## Results for crystals of three elements: mean nearest-neighbour distance and bulk modulus

Collected below are the mean nearest-neighbour distance and bulk modulus of 10 crystals of three elements, obtained from PET-MAD-S 1.6 calculations carried out with UPET 0.3.1.

| crystal | mean nearest-neighbour distance (Å) | bulk modulus (GPa) |
|---|---|---|
| Zr4Hf3N7 (Immm) | 2.26 | 214 |
| Al5InSb6 (Pmm2) | 2.68 | 49 |
| In2AsP (C2) | 2.58 | 60 |
| In2TeS (Pmn2_1) | 2.63 | 26 |
| Ta3NbC4 (R-3m) | 2.23 | 244 |
| Li2BrCl (P4/mmm) | 2.65 | 32 |
| TaNb5Bi6 (Cm) | 2.87 | 123 |
| Ga3AsP2 (Imm2) | 2.37 | 72 |
| InB5N6 (P31m) | 1.62 | 334 |
| Al5In2As7 (I-4m2) | 2.49 | 65 |

Where the bulk modulus is higher, the mean nearest-neighbour distance is usually smaller. Counter to this trend, the bulk modulus of TaNb5Bi6 (123 GPa) is higher than that of In2AsP (60 GPa), and yet the mean nearest-neighbour distance of TaNb5Bi6 (2.87 Å) is larger than that of In2AsP (2.58 Å). In the case of Al5InSb6 and In2TeS, the trend fails as well. With 49 GPa, the bulk modulus of Al5InSb6 is higher than that of In2TeS (26 GPa), whereas the mean nearest-neighbour distance of Al5InSb6, at 2.68 Å, is larger than the 2.63 Å of In2TeS. At the upper end of the bulk modulus values stands InB5N6 with 334 GPa. The lower end is held by In2TeS, with 26 GPa.